Films with (0001) faces, surface energy, electron affinity, mean nearest-neighbour distance and minimum direct gap from calculation

We report calculated surface energy, electron affinity, mean nearest-neighbour distance and minimum direct gap for 11 films with (0001) faces. Calculations used PBEsol in Quantum ESPRESSO.

| crystal | crystal structure | film | surface energy (J/m²) | electron affinity (eV) | mean nearest-neighbour distance (Å) | minimum direct gap (eV) |
|---|---|---|---|---|---|---|
| La2O3(0001) | P-3m1 | 12.1 Å | 0.767 | 1.5 | 2.4137 | 4.055 |
| SiO2(0001) | P3_221 | 7.3 Å | 2.373 | 4.9 | 1.5867 | 3.671 |
| TiZnO3(0001) | R-3 | 4.6 Å | 0.670 | 3.2 | 1.8791 | 3.173 |
| ScInO3(0001) | R-3 | 19.2 Å | 1.227 | 3.3 | 2.0608 | 2.985 |
| Ga2O3(0001) | R-3c | 4.5 Å | 1.186 | 3.8 | 1.8238 | 2.472 |
| Bi2O3(0001) | R-3c | 6.9 Å | 0.470 | 2.0 | 2.1764 | 2.092 |
| ZnSnO3(0001) | R-3 | 14.0 Å | 0.451 | 5.1 | 1.9934 | 1.854 |
| Ba3GaN3(0001) | P6_3/m | 5.7 Å | 0.366 | 1.9 | 2.2161 | 0.894 |
| Sr3AlN3(0001) | P6_3/m | 5.3 Å | 0.570 | 2.5 | 2.1493 | 0.752 |
| Li2MgPb(0001) | P6_3/mmc | 4.3 Å | 0.421 | 2.6 | 2.7686 | 0.250 |
| SrCd2As2(0001) | P-3m1 | 7.3 Å | 0.516 | 4.0 | 2.7394 | 0.235 |

- The largest minimum direct gap is found for La2O3(0001), the smallest minimum direct gap for SrCd2As2(0001).
- The data show a general trend of surface energy rising with minimum direct gap.
- Compared with SrCd2As2(0001), Ba3GaN3(0001) has a larger minimum direct gap (0.894 eV against 0.235 eV), while its surface energy is lower (0.366 J/m² against 0.516 J/m²).
- Mean minimum direct gap: 2.900 eV for the 7 crystals that contain oxygen, 0.533 eV for the rest.